### Crystals of space group P4/nmm that contain molybdenum: density, shear modulus and longitudinal speed of sound

Listed below are 7 crystals of space group P4/nmm that contain molybdenum with their density, shear modulus and longitudinal speed of sound, each worked out in UPET 0.3.1 with PET-OMat-S.

\begin{tabular}{lrrr}
\hline
crystal & density (g/cm³) & shear modulus (GPa) & longitudinal speed of sound (km/s) \\
\hline
Cu3Mo2 & 9.46 & 22 & 4.668 \\
FeCoPtMo & 12.53 & 90 & 4.975 \\
NbMo & 9.25 & 61 & 5.607 \\
TiCuMo & 7.83 & 76 & 5.843 \\
MoO3 & 4.09 & 61 & 6.360 \\
MoSiGe & 7.51 & 133 & 6.762 \\
NbMoN & 8.87 & 141 & 7.263 \\
\hline
\end{tabular}

- The longitudinal speed of sound ranges from 4.668 km/s for Cu3Mo2 up to 7.263 km/s for NbMoN.
- On the whole, crystals with a higher shear modulus also have a higher longitudinal speed of sound, though not every pair follows this.
- Not all crystals follow this pattern. The shear modulus is higher for FeCoPtMo (90 GPa) than for MoO3 (61 GPa), whereas the longitudinal speed of sound of FeCoPtMo (4.975 km/s) is lower than that of MoO3 (6.360 km/s).